# Shear modulus, elastic constant C11, refractive index and elastic constant C12 of crystals of space group P3m1

For 10 crystals of space group P3m1, the shear modulus, elastic constant C11, refractive index and elastic constant C12 were calculated with r2SCAN, using the unnamed plane-wave code. The results are given in the following table.

```
crystal      shear modulus (GPa)  C11 (GPa)  long-wavelength refractive index  C12 (GPa)
AlGa2AsP2                   52.5        163                             3.024      48.97
AgGaS2                      21.5        113                             2.948      66.21
ZrZnN2                      89.0        364                             2.819     137.12
SiSnC2                     124.9        352                             2.785      91.54
InAlN2                      77.2        274                             2.369     111.28
Rb2KTa2NbO9                 32.6        249                             2.200      92.50
Rb2KTa3O9                   43.6        273                             2.199     103.79
GaAlN2                     122.5        385                             2.181     135.86
Mg6TeSe5                    16.5         71                             2.096      38.28
MgZn2O3                     44.3        223                             1.937     110.75
```

In this table the refractive index and the shear modulus show no clear relation. A nearly equal refractive index (2.200 for Rb2KTa2NbO9, 2.181 for GaAlN2) does not bring an equal shear modulus here: the values are 32.6 GPa and 122.5 GPa. Of all entries, AlGa2AsP2 has the highest refractive index (3.024) and MgZn2O3 the lowest (1.937). Of the crystals listed, 3 contain oxygen. Their mean refractive index is 2.112, while that of the others is 2.603.